**Calculated band gaps of crystals of space group P1 that contain hydrogen**

Using PBE in VASP, we obtain the band gaps of 8 crystals of space group P1 that contain hydrogen. The table below lists the results. We take the mean atomic mass directly from the formula rather than from the calculations.

| crystal | band gap (eV) | mean atomic mass (u) |
|---|---|---|
| LiTmH4 | 0.00 | 30.0 |
| Rb16H | 0.00 | 80.5 |
| Sc12H | 0.00 | 41.6 |
| SiHC | 1.36 | 13.7 |
| BaBe5H10 | 2.40 | 12.0 |
| H4C6NClO2 | 3.25 | 11.3 |
| H22C6O5 | 4.64 | 5.3 |
| H | 8.13 | 1.0 |

In most cases, a crystal with a higher mean atomic mass has a smaller band gap.